# Data brief on crystals that contain lanthanum: density and mean nearest-neighbour distance

The table holds calculated density and mean nearest-neighbour distance for 7 crystals that contain lanthanum. All runs used r2SCAN in VASP 6.6.1.

| crystal | structure | density (g/cm³) | mean nearest-neighbour distance (Å) |
|---|---|---|---|
| LaNbPb2O6 | P4/mmm | 7.6 | 2.25 |
| KLaZrHfO6 | I-4 | 6.6 | 2.18 |
| LaSbO3 | R3m | 5.0 | 2.04 |
| LaCuTe2 | R-3m | 6.5 | 3.03 |
| La2Sn2O7 | Fd-3m | 6.7 | 2.15 |
| LaYTe2O2 | Aea2 | 6.4 | 2.49 |
| LaYO3 | P3m1 | 6.1 | 2.33 |

In this table, the mean nearest-neighbour distance and the density show no clear relation. Of all entries, LaNbPb2O6 shows the highest density, 7.6 g/cm³. At the other end is LaSbO3, with 5.0 g/cm³.

Caveat: calculations of this kind say nothing about whether all of these crystals can be made, and some have only been described on paper.